This table holds calculated ionisation energy and minimum direct gap for 11 films that contain indium. I ran the calculations in SIESTA at the LDA level. All calculations start from structures that I relaxed earlier with PBEsol.

| crystal | crystal structure | film | ionisation energy (eV) | minimum direct gap (eV) |
|---|---|---|---|---|
| InGaZnO4(11-20) | R3m | 6.6 Å | 6.612 | 1.728 |
| GaInP2(11-20) | P3m1 | 8.0 Å | 5.463 | 1.818 |
| Ga2InP3(100) | I-4m2 | 3.9 Å | 5.347 | 1.572 |
| InCuSe2(110) | I-42d | 6.1 Å | 5.338 | 1.020 |
| In2AsP(110) | I-42d | 4.2 Å | 5.321 | 1.930 |
| GaIn2AsP2(11-20) | P3m1 | 8.2 Å | 5.258 | 1.302 |
| ScGa2InN4(11-20) | P3m1 | 6.7 Å | 5.228 | 1.605 |
| Al3In2SbAs4(11-20) | R3m | 8.4 Å | 5.223 | 1.279 |
| AlGaInAs3(11-20) | P3m1 | 8.2 Å | 5.212 | 1.347 |
| InCu3O2(0001) | R-3m | 6.5 Å | 5.010 | 0.916 |
| Sc2AlInN4(11-20) | R-3m | 7.9 Å | 4.028 | 0.773 |

As a rule, the minimum direct gap and the ionisation energy rise together in this table, though not in every case. I note ScGa2InN4(11-20) and InCuSe2(110) as one departure from the rule. The minimum direct gap of ScGa2InN4(11-20) (1.605 eV) is larger than that of InCuSe2(110) (1.020 eV), and still its ionisation energy, 5.228 eV, is lower than 5.338 eV. I find another exception in In2AsP(110) versus InGaZnO4(11-20). The minimum direct gap is larger for In2AsP(110), 1.930 eV against 1.728 eV, but the ionisation energy of In2AsP(110) (5.321 eV) is lower than that of InGaZnO4(11-20) (6.612 eV). I split the table into the 4 crystals that contain phosphorus and the others. The mean minimum direct gap is 1.655 eV for the first group and 1.238 eV for the second.